Calculations with LDA, performed in SIESTA 5.4.2, provide the minimum direct gaps of the 8 crystals that contain oxygen shown below. For the relaxation of the structures, which was done first, HSE06+D3 was used. As a quantity determined by the formula, the mean atomic mass is not among the calculated results.

| crystal | structure | mean atomic mass (u) | minimum direct gap (eV) |
|---|---|---|---|
| FeC5O5 | C2/c | 17.81 | 3.68 |
| HfW2O8 | P-3m1 | 61.29 | 3.62 |
| RuO4 | C2/c | 33.01 | 2.66 |
| H5C5N3O | P-1 | 8.79 | 2.21 |
| H4C9N2O | C2/m | 9.76 | 1.34 |
| HC5SIO | P2_1/c | 26.22 | 1.21 |
| H3C4S2NO | P-1 | 13.20 | 1.20 |
| NbBr2O | C2 | 67.18 | 0.92 |

A trend linking the minimum direct gap to the mean atomic mass cannot be discerned among these values. Averaged over the 4 crystals that contain hydrogen, the minimum direct gap is 1.49 eV. The remaining crystals give a mean of 2.72 eV. At 3.68 eV, FeC5O5 has the largest minimum direct gap in the table, and NbBr2O, at 0.92 eV, has the smallest. A similar minimum direct gap, 3.68 eV for FeC5O5 and 3.62 eV for HfW2O8, does not imply a similar mean atomic mass here, since the values are 17.81 u and 61.29 u.